**Calculated volume per atom, density and lattice parameter c for crystals of space group R-3c that contain oxygen**

Calculated with WC in Quantum ESPRESSO 7.5, the volume per atom, density and lattice parameter c of 7 crystals of space group R-3c that contain oxygen are collected in the table below.

| crystal | volume per atom (Å³) | density (g/cm³) | c (Å) |
|---|---|---|---|
| Al2O3 | 8.62 | 3.927 | 13.042 |
| ScAlO3 | 9.46 | 4.211 | 12.455 |
| ScBO3 | 9.95 | 3.465 | 15.216 |
| InBO3 | 10.46 | 5.510 | 15.437 |
| LaAlO3 | 10.87 | 6.534 | 13.077 |
| NiBiO3 | 10.91 | 9.609 | 12.716 |
| LiBiO3 | 12.09 | 7.251 | 14.241 |

Crystals with a larger volume per atom mostly have a higher density as well. Against the tendency, ScBO3 has a larger volume per atom than Al2O3 (9.95 Å³ against 8.62 Å³) and still a density that is lower, 3.465 g/cm³ against 3.927 g/cm³. Throughout, the density is taken as the mean atomic mass divided by the volume per atom, with masses in u, volumes in Å³, and a factor of 1.6605 for conversion to g/cm³. Close in volume per atom (10.87 Å³ and 10.91 Å³), LaAlO3 and NiBiO3 are clearly apart in density (6.534 g/cm³ and 9.609 g/cm³).